### Results for crystals that contain iron: density of states near the Fermi level and maximum atomic spin moment

The table lists the density of states near the Fermi level and maximum atomic spin moment of 14 crystals that contain iron, all calculated with LDA in GPAW. Structures used here come from earlier relaxations with PBE.

```json
[
  {"crystal": "Fe2Ni3Pd2Pt", "structure": "Pmm2", "DOS within 0.2 eV of the Fermi level (states/eV per atom)": 0.86, "max. spin moment of an atom (μB)": 3.0},
  {"crystal": "FeCo", "structure": "CsCl type", "DOS within 0.2 eV of the Fermi level (states/eV per atom)": 0.92, "max. spin moment of an atom (μB)": 2.6},
  {"crystal": "Fe3Co", "structure": "P4/mmm", "DOS within 0.2 eV of the Fermi level (states/eV per atom)": 0.66, "max. spin moment of an atom (μB)": 2.5},
  {"crystal": "FeRu", "structure": "Cmmm", "DOS within 0.2 eV of the Fermi level (states/eV per atom)": 1.42, "max. spin moment of an atom (μB)": 2.5},
  {"crystal": "FeCo3", "structure": "Cu3Au type", "DOS within 0.2 eV of the Fermi level (states/eV per atom)": 1.23, "max. spin moment of an atom (μB)": 2.5},
  {"crystal": "FePb", "structure": "P2_13", "DOS within 0.2 eV of the Fermi level (states/eV per atom)": 1.23, "max. spin moment of an atom (μB)": 2.5},
  {"crystal": "BeFeNi2", "structure": "P4/mmm", "DOS within 0.2 eV of the Fermi level (states/eV per atom)": 0.58, "max. spin moment of an atom (μB)": 2.5},
  {"crystal": "FeNi", "structure": "P4/nmm", "DOS within 0.2 eV of the Fermi level (states/eV per atom)": 0.96, "max. spin moment of an atom (μB)": 2.4},
  {"crystal": "FeCo2Ni", "structure": "P3m1", "DOS within 0.2 eV of the Fermi level (states/eV per atom)": 0.97, "max. spin moment of an atom (μB)": 2.3},
  {"crystal": "La2Al3Fe", "structure": "R-3m", "DOS within 0.2 eV of the Fermi level (states/eV per atom)": 0.96, "max. spin moment of an atom (μB)": 2.2},
  {"crystal": "FeBiAsS", "structure": "P4/nmm", "DOS within 0.2 eV of the Fermi level (states/eV per atom)": 0.69, "max. spin moment of an atom (μB)": 1.8},
  {"crystal": "FeGe", "structure": "P6/mmm", "DOS within 0.2 eV of the Fermi level (states/eV per atom)": 0.86, "max. spin moment of an atom (μB)": 1.3},
  {"crystal": "AlFe", "structure": "CsCl type", "DOS within 0.2 eV of the Fermi level (states/eV per atom)": 1.12, "max. spin moment of an atom (μB)": 0.7},
  {"crystal": "Li2FeOsN6", "structure": "R-3", "DOS within 0.2 eV of the Fermi level (states/eV per atom)": 0.72, "max. spin moment of an atom (μB)": 0.2}
]
```

Sorting the crystals by maximum atomic spin moment gives no recognizable pattern in the density of states near the Fermi level. Of all entries, FeRu has the highest density of states near the Fermi level, 1.42 states/eV per atom, and BeFeNi2 the lowest, 0.58 states/eV per atom.